**Calculated outward shift of the neighbours and maximum shift of a host atom of point defects in crystals that contain chromium**

The table below gives the outward shift of the neighbours and maximum shift of a host atom of 13 point defects in crystals that contain chromium, as calculated with PBEsol in VASP.

```
crystal   crystal structure                                      defect  mean outward shift of neighbours (Å)  max. shift of a host atom (Å)
CrGaO3                  R3c                 O vacancy, cell of 39 atoms                                  -0.1                          0.378
NbCr2           cubic Laves                Nb vacancy, cell of 23 atoms                                   0.0                          0.083
CrSi2                P6_222         Si-on-Cr antisite, cell of 27 atoms                                   0.0                          0.200
MnCrB2                 Amm2         Mn-on-Cr antisite, cell of 24 atoms                                   0.0                          0.022
CrSb2                I4/mcm         Sb-on-Cr antisite, cell of 24 atoms                                   0.1                          0.184
Cr2CdSe4             spinel         Cd-on-Cr antisite, cell of 28 atoms                                   0.2                          0.264
TiCrC2                 R-3m         Ti-on-Cr antisite, cell of 28 atoms                                   0.0                          0.043
Cr3Si                 Pm-3n         Cr-on-Si antisite, cell of 32 atoms                                   0.0                          0.016
Cr6CdGe                Pm-3         Ge-on-Cd antisite, cell of 32 atoms                                  -0.1                          0.069
CuCrO2                 C2/m         Cr-on-Cu antisite, cell of 32 atoms                                   0.1                          0.074
ZnCr2O4              spinel                 O vacancy, cell of 27 atoms                                  -0.1                          0.388
Li3CrO4              Pmn2_1  Li vacancy (site 2 of 2), cell of 31 atoms                                   0.1                          0.201
CrB2                 P6/mmm                 B vacancy, cell of 23 atoms                                  -0.1                          0.060
```

No clear tendency is found when the maximum shift of a host atom is compared with the outward shift of the neighbours in this set. The maximum shift of a host atom ranges from 0.016 Å for the Cr-on-Si antisite in Cr3Si to 0.388 Å for the O vacancy in ZnCr2O4.